### Effective hole masses for a set of crystals that contain gallium

We calculate the effective hole masses of 10 crystals that contain gallium. We use r2SCAN+D4 and run the calculations in VASP 6.6.1. The table below shows the results. The crystal structures come from an earlier relaxation with PBE+D3(BJ). The formula fixes the mean atomic mass. The calculations do not produce it.

```
crystal             mean atomic mass (u)  hole mass (mₑ)
Al3GaIn4Se4S4 (Pm)                  65.9            0.39
Ga4TeSe2S (R3m)                     74.6            0.31
Ga3InSe3S (P3m1)                    74.1            0.30
GaSe (P6_3/mmc)                     74.3            0.27
Ga4TeSeS2 (P3m1)                    68.7            0.27
GaSe (P6_3mc)                       74.3            0.27
Ga2In4Se5S (Cm)                     85.5            0.24
Ga3InTeSe3 (P3m1)                   86.1            0.21
Ga3InTe2Se2 (P3m1)                  92.1            0.21
GaIn3Te2Se2 (Cm)                   103.4            0.20
```

Al3GaIn4Se4S4 has the largest effective hole mass in the table, at 0.39 mₑ. GaIn3Te2Se2 has the smallest, at 0.20 mₑ. Crystals with a larger effective hole mass mostly have a lower mean atomic mass. Ga4TeSeS2 has an effective hole mass of 0.27 mₑ and a mean atomic mass of 68.7 u. Ga4TeSe2S has a larger effective hole mass, 0.31 mₑ. Its mean atomic mass, 74.6 u, is nonetheless higher. This pair goes against the trend. The mean effective hole mass is 0.30 mₑ for the 5 crystals that contain sulfur and 0.23 mₑ for all others.